Below are the band gap, volume per atom and density of 8 crystals of three elements, each obtained from a PBE calculation in Quantum ESPRESSO.

```
crystal           band gap (eV)  volume per atom (Å³)  density (g/cm³)
TiMoGe2 (P-6m2)           0.000                  16.1            7.442
Co2Cu2N (P4/mmm)          0.000                  10.9            7.869
Al4As3P (R3m)             1.432                  22.8            3.309
TiSi4C5 (I-4m2)           1.008                  11.0            3.315
In7Ni4Sb (R3m)            0.000                  20.3            7.913
NbBC2 (R3m)               0.000                  10.3            5.149
Ti3Si3N8 (R-3m)           1.068                   9.8            4.119
AlIn3N4 (Cm)              0.303                  14.5            6.111
```

A higher density mostly goes with a smaller band gap in this table. Ti3Si3N8 runs against this: its density is higher than that of TiSi4C5 (4.119 g/cm³ against 3.315 g/cm³), yet its band gap is larger (1.068 eV against 1.008 eV).